# Calculated volume per atom and density of crystals of space group P6_3/mmc

Calculations with PET-OMAD-S in UPET give the volume per atom and density of the 10 crystals of space group P6_3/mmc collected in the table. The mean atomic mass follows from the formula of each crystal and is not among the calculated results.

```json
[
  {"crystal": "MgWN2", "mean atomic mass (u)": 59.04, "volume per atom (Å³)": 9.64, "density (g/cm³)": 10.172},
  {"crystal": "Hf3Al3C5", "mean atomic mass (u)": 61.50, "volume per atom (Å³)": 11.75, "density (g/cm³)": 8.691},
  {"crystal": "Co3Si", "mean atomic mass (u)": 51.22, "volume per atom (Å³)": 10.08, "density (g/cm³)": 8.436},
  {"crystal": "V3Sn", "mean atomic mass (u)": 67.88, "volume per atom (Å³)": 15.00, "density (g/cm³)": 7.514},
  {"crystal": "BaTiO3", "mean atomic mass (u)": 46.64, "volume per atom (Å³)": 13.00, "density (g/cm³)": 5.957},
  {"crystal": "LiNbO2", "mean atomic mass (u)": 32.96, "volume per atom (Å³)": 9.40, "density (g/cm³)": 5.825},
  {"crystal": "NbSnS2", "mean atomic mass (u)": 68.93, "volume per atom (Å³)": 20.40, "density (g/cm³)": 5.611},
  {"crystal": "SbTe", "mean atomic mass (u)": 124.68, "volume per atom (Å³)": 37.74, "density (g/cm³)": 5.485},
  {"crystal": "CsCdBr3", "mean atomic mass (u)": 97.01, "volume per atom (Å³)": 33.66, "density (g/cm³)": 4.785},
  {"crystal": "Cs3AuSe", "mean atomic mass (u)": 134.93, "volume per atom (Å³)": 52.69, "density (g/cm³)": 4.252}
]
```

Looking down the column for density, we find the highest value for MgWN2 (10.172 g/cm³) and the lowest for Cs3AuSe (4.252 g/cm³). There is a tendency for density and volume per atom to run in opposite directions: a higher density generally comes with a smaller volume per atom. Compare Hf3Al3C5 with LiNbO2. The density of Hf3Al3C5 is 8.691 g/cm³, that of LiNbO2 5.825 g/cm³, and yet the volume per atom of Hf3Al3C5 (11.75 Å³) is larger than that of LiNbO2 (9.40 Å³). Hf3Al3C5 is the denser of the two even though its volume per atom is larger. This is because its atoms are heavier on average, 61.50 u against 32.96 u for LiNbO2, and density is the mean atomic mass divided by the volume per atom.